### The distance to the site's neighbours and change in volume per atom of point defects in crystals that contain indium

The following table gives calculated distance to the site's neighbours and change in volume per atom for 11 point defects in crystals that contain indium. The calculations used r2SCAN as implemented in VASP 6.6.1.

| crystal | crystal structure | defect | mean distance to neighbours (Å) | change in volume (%) |
|---|---|---|---|---|
| MgHfIn2O6 | P-3m1 | Sb-doped, cell of 40 atoms | 2.336 | 2.1 |
| Sc2GaInO6 | R3 | Pb-doped, cell of 40 atoms | 2.312 | 3.3 |
| InAu2Bi | P-6m2 | 12.5% Ag | 2.918 | -0.7 |
| AlGaInSb3 | Cm | Sn-doped, cell of 24 atoms | 2.880 | 1.0 |
| Al2GaInN4 | I-4 | As-doped, cell of 32 atoms | 2.077 | 1.9 |
| LiInO2 | I4_1/amd | Mn-doped, cell of 32 atoms | 2.187 | 2.3 |
| Al2GaIn5N8 | Cm | 10% Ge | 1.937 | -1.3 |
| InN | wurtzite | 12.5% Cd | 2.236 | 0.7 |
| InSb | zinc blende | As-doped, cell of 32 atoms | 2.688 | -1.2 |
| Ga2InP3 | P3m1 | Ti-doped, cell of 24 atoms | 2.438 | 1.2 |
| Al4In4AsP7 | P2 | Sn-doped, cell of 32 atoms | 2.681 | 2.1 |

- Among the crystals listed, InAu2Bi with 12.5% Ag has the largest distance to the site's neighbours, at 2.918 Å, and Al2GaIn5N8 with 10% Ge the smallest distance to the site's neighbours, at 1.937 Å.
- In these crystals, the distance to the site's neighbours and the change in volume per atom do not appear to be related in any clear way.
- As-doped InSb and Sn-doped Al4In4AsP7 have nearly the same distance to the site's neighbours (2.688 Å and 2.681 Å) but clearly different values of the change in volume per atom, at -1.2 % and 2.1 %.
- A mean distance to the site's neighbours of 2.083 Å applies to the 3 crystals that contain nitrogen, while the rest average 2.555 Å.